The table below lists the mean nearest-neighbour distance, formation energy, band gap and bulk modulus of 6 crystals of space group Pm that contain nitrogen. All values were calculated with PBEsol in VASP.

```
crystal,mean nearest-neighbour distance (Å),formation energy (eV/atom),band gap (eV),bulk modulus (GPa)
Al2B2PN3,1.6882,-0.8771,1.13,203.04
GaAl3N4,1.8968,-1.2926,3.45,199.21
AlGa2BP3N,1.9673,-0.3931,0.00,116.33
Al3GaP2N2,2.0210,-0.6319,0.00,116.64
AlGa3P2N2,2.0527,-0.4532,0.00,119.32
Sc4AlInN6,2.1874,-1.5182,0.80,211.05
```

The formation energy and the band gap mostly move in opposite directions. A crystal with a higher formation energy usually has a smaller band gap. One exception: Al2B2PN3 has a higher formation energy than Sc4AlInN6 (-0.8771 eV/atom against -1.5182 eV/atom), while the band gap of Al2B2PN3 is larger (1.13 eV against 0.80 eV).